In the table, 13 elemental crystals are given with their density, estimated Vickers hardness and Debye temperature, which were obtained from PET-OMat-S calculations in UPET 0.3.1.

| crystal | structure | density (g/cm³) | estimated Vickers hardness (GPa) | elastic Debye temperature (K) |
|---|---|---|---|---|
| Sn | diamond | 5.352 | 2.7 | 180.6 |
| Sn | P6_3/mmc | 5.357 | 2.8 | 184.2 |
| Ge | Ia-3 | 5.532 | 5.1 | 291.1 |
| Ge | diamond | 5.027 | 6.3 | 329.3 |
| Si | Cmcm | 2.119 | 6.8 | 545.0 |
| Si | Ia-3 | 2.532 | 7.7 | 560.9 |
| Si | C2/m | 2.196 | 7.8 | 578.2 |
| Si | R-3 | 2.556 | 8.3 | 581.0 |
| Si | diamond | 2.284 | 9.0 | 615.8 |
| C | R-3 | 3.516 | 71.2 | 2102.3 |
| C | diamond | 3.496 | 74.5 | 2159.9 |
| C | P4_32_12 | 3.521 | 77.2 | 2190.9 |
| C | Ia-3 | 3.540 | 79.9 | 2223.2 |

The order by estimated Vickers hardness and the order by Debye temperature are identical for all crystals in the table. Of all crystals in the table, Sn (diamond) has the lowest Debye temperature (180.6 K) and C (Ia-3) the highest (2223.2 K). The mean Debye temperature is 2169.1 K for the 4 crystals that contain carbon and 429.6 K for all others.